Using SevenNet, the mean nearest-neighbour distance and surface energy were calculated at the SevenNet-0 level for 12 films that contain nitrogen, and the values are summarised in the following table.

| crystal | crystal structure | film | mean nearest-neighbour distance (Å) | surface energy (J/m²) |
|---|---|---|---|---|
| Hf5NbN6(100) | C2/m | 14.2 Å | 2.1807 | 2.19 |
| TaN(11-20) | WC type | 4.4 Å | 2.1077 | 2.12 |
| TaNbN(11-20) | P3m1 | 4.6 Å | 2.0684 | 2.02 |
| TiMo3N2(100) | Imm2 | 8.5 Å | 2.0388 | 1.68 |
| VCrMo2N4(11-20) | P-3m1 | 5.6 Å | 1.9385 | 1.53 |
| TaNO(001) | P2_1/c | 10.2 Å | 1.9663 | 1.49 |
| Ge2N2O(010) | Cmc2_1 | 8.8 Å | 1.7830 | 1.46 |
| NaTaN2(11-20) | R-3m | 9.3 Å | 2.0967 | 1.32 |
| ZrN(001) | rock salt | 15.9 Å | 2.2462 | 1.11 |
| FeN(110) | zinc blende | 5.9 Å | 1.7627 | 1.08 |
| GdN(001) | rock salt | 14.8 Å | 2.3961 | 0.73 |
| In2AsN(11-20) | R3m | 3.9 Å | 2.2446 | 0.27 |

The largest mean nearest-neighbour distance in the table is that of GdN(001) (2.3961 Å), and the smallest is that of FeN(110) (1.7627 Å). Within this set, the surface energy does not vary with the mean nearest-neighbour distance in any systematic way. ZrN(001) and In2AsN(11-20) have almost the same mean nearest-neighbour distance (2.2462 Å and 2.2446 Å) but clearly different values of the surface energy (1.11 J/m² and 0.27 J/m²).